# Crystals that contain phosphorus and their Young's modulus and volume per atom

The table we put together listed the Young's modulus and volume per atom of 8 crystals that contain phosphorus, all calculated with PBEsol in VASP. Whether each of these crystals can be made was not something these calculations could answer, and some of them exist only on paper.

```
crystal,Young's modulus (GPa),volume per atom (Å³)
Ag2AsPN4 (I-4),162,11.758
Al2Ga2InP5 (R3m),113,21.261
Al3Ga3SbAs3P2 (Cm),104,22.831
Cd2As3P (C2),57,23.878
Ga2In3As2P3 (R3m),88,24.333
AlGaSbP (R3m),95,24.541
Mg6AsP2Br3 (R32),36,24.704
KNa5P2 (P-6m2),18,25.330
```

We saw volume per atom run against Young's modulus in the main, so that a higher Young's modulus usually went with a smaller volume per atom. Take AlGaSbP and Cd2As3P. AlGaSbP had a higher Young's modulus (95 GPa vs. 57 GPa) but a larger volume per atom (24.541 Å³ vs. 23.878 Å³), which went against the trend.